Results for titanium-doped crystals that contain oxygen: maximum atomic spin moment and gap between filled and empty levels

Calculations with PBE in GPAW were carried out for 9 titanium-doped crystals that contain oxygen, and the resulting maximum atomic spin moment and gap between filled and empty levels are collected below.

| crystal | crystal structure | defect | max. spin moment of an atom (μB) | gap between filled and empty levels (eV) |
|---|---|---|---|---|
| YAlO3 | Imma | Ti-doped, cell of 40 atoms | 0.80 | 0.822 |
| Y2O3 | R-3c | Ti-doped, cell of 30 atoms | 0.70 | 0.242 |
| La2O3 | Ia-3 | Ti-doped, cell of 40 atoms | 0.69 | 0.241 |
| NaMnO2 | C2/m | Ti-doped, cell of 32 atoms | 3.64 | 0.099 |
| LiIO3 | P6_3 | Ti-doped, cell of 30 atoms | 0.17 | 0.078 |
| KNbO3 | R3m | Ti-doped, cell of 35 atoms | 0.06 | 0.000 |
| LuScB2O6 | R-3 | Ti-doped, cell of 40 atoms | 0.80 | 0.000 |
| LaNbO4 | I4_1/a | Ti-doped, cell of 24 atoms | 0.10 | 0.000 |
| ScFeBi2O6 | R3 | Ti-doped, cell of 40 atoms | 3.79 | 0.000 |

For Ti-doped ScFeBi2O6, a maximum atomic spin moment of 3.79 μB is obtained, the largest in the table. The smallest, 0.06 μB, is obtained for Ti-doped KNbO3. No clear relation between the maximum atomic spin moment and the gap between filled and empty levels is found in this table.